For 9 crystals that contain indium, the table gives the band gaps. The calculations used HSE06 as implemented in VASP 6.6.1. The mean atomic mass needs no calculation. It follows from the formula.

| crystal | mean atomic mass (u) | band gap (eV) |
|---|---|---|
| InAs (rock salt) | 95 | 0.0 |
| InP (P6_3/mmc) | 73 | 0.4 |
| InSb (zinc blende) | 118 | 0.4 |
| InP (zinc blende) | 73 | 1.4 |
| GaIn3P4 (P-4m2) | 67 | 1.5 |
| GaInP2 (P-4m2) | 62 | 1.8 |
| Al2InAs3 (Imm2) | 66 | 1.9 |
| Al7InAs8 (F-43m) | 56 | 2.1 |
| In2O3 (R-3c) | 56 | 2.7 |

Of all entries, In2O3 has the largest band gap (2.7 eV). InAs has the smallest (0.0 eV). In general, a higher mean atomic mass goes with a smaller band gap, with some exceptions. Compare InSb and InAs. The mean atomic mass is 118 u for InSb and 95 u for InAs. The band gap of InSb, 0.4 eV, is nevertheless larger than that of InAs, 0.0 eV.